Given below are Fermi velocities of 7 crystals of space group Amm2, as calculated with PBE using Quantum ESPRESSO. The geometries used here come from an earlier relaxation with PBEsol. No calculation was needed for the mean atomic mass, which follows directly from the formula.

| crystal | mean atomic mass (u) | mean Fermi velocity (×10⁵ m/s) |
|---|---|---|
| MnWC2 | 66 | 3.889 |
| CdCoB2 | 48 | 2.960 |
| Ta2CoCu | 121 | 1.914 |
| CoAuB2 | 69 | 2.881 |
| CoAgB2 | 47 | 2.880 |
| Au2BrCl | 127 | 3.599 |
| MnWSi2 | 74 | 2.587 |

At 3.889 ×10⁵ m/s, the Fermi velocity of MnWC2 is the highest in the table. The lowest is that of Ta2CoCu, at 1.914 ×10⁵ m/s. Knowing the mean atomic mass of a crystal here says little about its Fermi velocity. Averaged over the 4 crystals that contain cobalt, the Fermi velocity is 2.659 ×10⁵ m/s. Over the remaining crystals it is 3.358 ×10⁵ m/s.